Here are 7 crystals that contain phosphorus with their maximum atomic spin moments. These values come from PW91 calculations run in GPAW 26.7.0. Before these calculations, the structures had been relaxed with a different method, PBEsol. Only the mean atomic mass is not a result of the calculations, since it is just the formula weight divided by the number of atoms.

| crystal | structure | max. spin moment of an atom (μB) | mean atomic mass (u) |
|---|---|---|---|
| CaCo2AsP | I4mm | 0.5 | 53 |
| FeP | Pnma | 0.6 | 43 |
| CaCr2AsP | I4mm | 1.2 | 50 |
| CaMn2AsP | I4mm | 1.5 | 51 |
| MnCoP | Pnma | 2.5 | 48 |
| Mn4Pb4As3P | Pmm2 | 2.5 | 109 |
| Na4Mn4As3P | P4mm | 3.2 | 47 |

If you compare the maximum atomic spin moment column with the mean atomic mass column, there is no clear pattern between them in this set.